Calculated maximum atomic spin moment, formation energy and degree of spin polarisation near the Fermi level of crystals that contain oxygen

The following table gives the maximum atomic spin moment, formation energy and degree of spin polarisation near the Fermi level for 8 crystals that contain oxygen. Every entry is the result of an LDA calculation performed with VASP.

| crystal | structure | max. spin moment of an atom (μB) | formation energy (eV/atom) | degree of spin polarisation (%) |
|---|---|---|---|---|
| MoSnO4 | Cmmm | 1.39 | -2.0349 | 56.87 |
| La2ScFeO6 | P4/mmm | 2.00 | -3.2560 | 79.37 |
| Li2FeNiO4 | I-4m2 | 2.23 | -1.7532 | 59.35 |
| CdCoO2 | P4/nmm | 2.52 | -0.8875 | 75.12 |
| Sr2MnMoO6 | P4/mmm | 2.61 | -2.8040 | 3.79 |
| Fe2SiO4 | I-42m | 3.48 | -1.8211 | 81.05 |
| SrEuCuO4 | I4mm | 6.12 | -2.4370 | 80.46 |
| SrGdCuO4 | I4mm | 6.78 | -2.6147 | 0.17 |

Of the crystals in the table, Fe2SiO4 has the highest degree of spin polarisation near the Fermi level, 81.05 %, and SrGdCuO4 the lowest, 0.17 %. For these crystals, degree of spin polarisation near the Fermi level and formation energy seem to vary independently of one another. The 3 crystals that contain strontium have a mean degree of spin polarisation near the Fermi level of 28.14 %, the others one of 70.35 %.